Table of band gap, bulk modulus and lattice parameter c for crystals with the wurtzite structure

For 15 crystals with the wurtzite structure, I ran PBE calculations in Quantum ESPRESSO 7.5 and collected the band gap, bulk modulus and lattice parameter c in the table below.

```
crystal,band gap (eV),bulk modulus (GPa),c (Å)
LiI,4.377,15,7.404
LiBr,4.911,19,6.742
InSb,0.000,37,7.691
HgSe,0.000,42,7.246
InAs,0.000,49,7.158
AlSb,0.934,49,7.221
HgS,0.000,50,6.925
MgS,3.387,55,6.488
InP,0.498,60,6.896
BeSe,3.315,75,6.019
GaP,1.291,76,6.393
PtSi,0.000,101,6.883
MgO,3.417,112,5.122
GaN,1.739,174,5.242
WN,0.000,300,6.445
```

LiI sits at the low end with a bulk modulus of 15 GPa, and WN at the high end with 300 GPa. The lattice parameter c and the bulk modulus tend to move in opposite directions in this table. The trend breaks for InAs and LiBr. Although InAs has the larger lattice parameter c of the two (7.158 Å and 6.742 Å), its bulk modulus is higher, at 49 GPa against 19 GPa. GaP and WN have nearly the same lattice parameter c (6.393 Å and 6.445 Å), but clearly different bulk moduli: 76 GPa and 300 GPa. Keep in mind that PBE usually gives band gaps smaller than the measured values.